Listed below are the mean nearest-neighbour distance and surface energy of 12 films with (10-10) faces. None of the values is taken from experiment: each was calculated with PET-OMat-S, with UPET used for the runs.

```
crystal,crystal structure,film,mean nearest-neighbour distance (Å),surface energy (J/m²)
RbC8(10-10),P6/mmm,12.9 Å,1.6183,2.433
VMoN2(10-10),P-3m1,9.7 Å,2.0455,1.861
HfN(10-10),NiAs type,13.6 Å,2.2381,1.538
AlAs(10-10),wurtzite,6.9 Å,2.4220,0.620
Mn3Ir(10-10),P6_3/mmc,8.8 Å,2.4270,2.731
HfNi2Sb(10-10),P6_3/mmc,7.3 Å,2.4333,1.854
CoPd(10-10),R-3m,3.8 Å,2.4617,1.737
NiPd5(10-10),P-3m1,4.8 Å,2.5743,1.510
ScAgGe(10-10),P-62m,9.8 Å,2.7161,1.293
PtSn(10-10),NiAs type,14.3 Å,2.7423,0.772
MgTe(10-10),wurtzite,4.0 Å,2.7429,0.248
CaAs(10-10),P-62m,11.3 Å,2.8018,0.807
```

Of the crystals listed, Mn3Ir(10-10) has the highest surface energy (2.731 J/m²), while MgTe(10-10) has the lowest surface energy (0.248 J/m²). As a rule, though not without exceptions, the surface energy is lower for those crystals whose mean nearest-neighbour distance is larger. If NiPd5(10-10) is compared with AlAs(10-10), the tendency is seen to be reversed. The mean nearest-neighbour distance of NiPd5(10-10) (2.5743 Å) is larger than that of AlAs(10-10) (2.4220 Å), whereas its surface energy (1.510 J/m²) is higher than that of AlAs(10-10) (0.620 J/m²).